# Calculated volume per atom and density of crystals that contain tin

For 7 crystals that contain tin, the volume per atom and density were calculated with LDA using GPAW. The results are given below.

| crystal | structure | volume per atom (Å³) | density (g/cm³) |
|---|---|---|---|
| GeSnTe2 | Pm | 28.036 | 6.612 |
| PbSnS2 | P4/nmm | 23.835 | 6.793 |
| Si4GeSn | C222_1 | 22.111 | 3.801 |
| Si3Ge5Sn3C | P3m1 | 22.081 | 5.111 |
| GeSnS2 | Cm | 20.702 | 5.123 |
| ZrPdSn | half-Heusler | 20.354 | 8.603 |
| Li2CuSn | F-43m | 14.396 | 5.656 |

No consistent relation between the density and the volume per atom is apparent here. Density is the ratio of mean atomic mass to volume per atom. If these are given in u and Å³, the factor 1.6605 converts the ratio to g/cm³. The mean volume per atom is 23.233 Å³ among the 4 crystals that contain germanium and 19.528 Å³ among the others.